This table contains calculated values of the density, band gap and volume per atom for 11 crystals of space group I-4m2. The calculations were made with r2SCAN in VASP 6.6.1. The mean atomic mass column follows directly from the formula, not from the calculations.

```
crystal,density (g/cm³),band gap (eV),volume per atom (Å³),mean atomic mass (u)
ReMoB2,12.4,0.00,10.186,76
TiWO4,7.4,0.00,11.011,49
MgZn4O5,5.1,1.54,11.850,37
Zr4CN2,6.8,0.00,14.227,58
GaIn2As2N,5.9,0.00,21.795,77
Al2InP3,3.3,1.88,22.083,44
CdPbSeS,7.1,0.31,25.053,108
In5As4P,5.4,0.25,27.930,90
In2BBi2P,6.8,0.00,27.984,115
TlAgTe2,7.9,0.00,29.971,142
Hg3Te2Se,7.7,0.00,33.560,156
```

The mean atomic mass mostly increases along with the volume per atom. This does not hold for Al2InP3 and ReMoB2. The volume per atom of Al2InP3 is larger, 22.083 Å³ against 10.186 Å³, while its mean atomic mass is lower, 44 u against 76 u. Hg3Te2Se has the largest volume per atom of the table, 33.560 Å³, and ReMoB2 the smallest, 10.186 Å³.